### Films with (100) faces: ionisation energy, electron affinity and minimum direct gap

Here we consider 19 films with (100) faces and report their ionisation energy, electron affinity and minimum direct gap, which were calculated at the PBEsol level with GPAW.

| crystal | crystal structure | film | ionisation energy (eV) | electron affinity (eV) | minimum direct gap (eV) |
|---|---|---|---|---|---|
| Na5Br2Cl3(100) | C2/m | 9.1 Å | 6.422 | 2.0 | 4.406 |
| Sc3AlN4(100) | I4/mmm | 6.6 Å | 3.670 | 3.1 | 0.526 |
| Mg2CdO3(100) | C2/m | 6.6 Å | 4.763 | 3.1 | 1.944 |
| SrZnAsF(100) | P4/nmm | 4.1 Å | 4.098 | 3.2 | 0.903 |
| Si2Ge3Sn(100) | I-4m2 | 4.0 Å, H-capped | 4.667 | 3.3 | 1.386 |
| MgZnO2(100) | Pmn2_1 | 9.8 Å | 5.764 | 3.7 | 2.139 |
| LiGaS2(100) | Pmn2_1 | 9.5 Å | 6.109 | 3.7 | 2.522 |
| Al2InSbAs2(100) | Imm2 | 4.2 Å | 5.174 | 3.8 | 1.407 |
| GePbSeS(100) | Pmn2_1 | 8.0 Å | 4.654 | 3.8 | 0.840 |
| Cd2SeS(100) | Pmn2_1 | 4.2 Å | 5.829 | 3.8 | 1.983 |
| Sc2GeS4(100) | I-4m2 | 7.8 Å | 4.691 | 4.1 | 1.061 |
| Al3In2As5(100) | Imm2 | 8.3 Å | 5.240 | 4.1 | 1.095 |
| Ti2CO2(100) | I-4m2 | 9.8 Å | 4.363 | 4.2 | 0.181 |
| Al2InAs3(100) | I-4m2 | 8.2 Å | 5.169 | 4.2 | 1.386 |
| AlGaAg2As2I2(100) | C2 | 15.3 Å | 4.871 | 4.3 | 0.853 |
| Al4BSb5(100) | Imm2 | 8.4 Å | 4.885 | 4.4 | 0.462 |
| Si2GeC(100) | Pmn2_1 | 6.7 Å | 4.888 | 4.6 | 0.764 |
| NaAgO2(100) | C2/m | 5.6 Å | 5.595 | 4.8 | 1.101 |
| Ga2O3(100) | – | 12 Å, Ga at the surface | 7.229 | 5.1 | 2.147 |

Among these crystals, Na5Br2Cl3(100) has the largest minimum direct gap, at 4.406 eV, while Ti2CO2(100) has the smallest, at 0.181 eV. A higher ionisation energy generally goes along with a larger minimum direct gap in this set. Not every pair follows this pattern. Although Al3In2As5(100) has a higher ionisation energy than Mg2CdO3(100), 5.240 eV versus 4.763 eV, its minimum direct gap of 1.095 eV is smaller than that of Mg2CdO3(100), which is 1.944 eV.